## Crystals that contain phosphorus: mean nearest-neighbour distance and minimum optical phonon frequency

We consider here 9 crystals that contain phosphorus, whose mean nearest-neighbour distance and minimum optical phonon frequency were computed with PBEsol+D3 in GPAW 26.7.0 and are listed in the table that follows.

```
crystal,mean nearest-neighbour distance (Å),min. optical phonon at Γ (cm⁻¹)
GaB2PN2 (I-4m2),1.77,217.64
GaBP2 (R3m),2.07,116.82
GaBP2 (P3m1),2.07,106.15
GaAlP2 (P-4m2),2.36,111.57
Al3AsP2 (P3m1),2.37,72.44
Ga2AsP (P3m1),2.39,58.80
Li3P (P6_3/mmc),2.43,127.64
GaIn2P3 (I-4m2),2.45,59.48
GaInAsP (P3m1),2.46,44.68
```

- The mean nearest-neighbour distance ranges from 1.77 Å for GaB2PN2 to 2.46 Å for GaInAsP.
- Taken as a whole, the table shows the mean nearest-neighbour distance decreasing as the minimum optical phonon frequency increases, albeit not in every case.
- Compare Li3P with GaBP2 (P3m1): the minimum optical phonon frequency is higher for Li3P (127.64 cm⁻¹, against 106.15 cm⁻¹), whereas the mean nearest-neighbour distance is larger (2.43 Å, against 2.07 Å).